Table of elastic constant C33 and transverse speed of sound for crystals of space group P3m1

The following table contains calculated elastic constant C33 and transverse speed of sound for 10 crystals of space group P3m1. The calculations were done with MACE-MPA-0+D3(BJ) in MACE.

\begin{tabular}{lrr}
\hline
crystal & C33 (GPa) & transverse speed of sound (km/s) \\
\hline
AlBN2 & 616.24 & 6.3 \\
MgZnCdO3 & 206.55 & 2.4 \\
BeCdSeS & 155.60 & 2.3 \\
Ga5InAs6 & 147.98 & 2.4 \\
MgZnCdS3 & 109.72 & 2.3 \\
AlGaInSb3 & 96.79 & 2.1 \\
MgZnCdSe3 & 89.09 & 1.9 \\
MgZnCdTe3 & 76.41 & 1.6 \\
Mg3Zn2CdTe6 & 76.12 & 1.7 \\
CdHgTeSe & 64.11 & 1.3 \\
\hline
\end{tabular}

In this set, the transverse speed of sound is highest for AlBN2 and lowest for CdHgTeSe. Looking at the elastic constants C33 and transverse speeds of sound together, a higher elastic constant C33 is mostly accompanied by a higher transverse speed of sound. The tendency does not hold for BeCdSeS and Ga5InAs6. The elastic constant C33 of BeCdSeS is higher (155.60 GPa, against 147.98 GPa for Ga5InAs6). Its transverse speed of sound is lower (2.3 km/s, against 2.4 km/s). Of the crystals in the table, 7 contain cadmium. Their mean transverse speed of sound is 1.9 km/s, while that of the others is 3.6 km/s.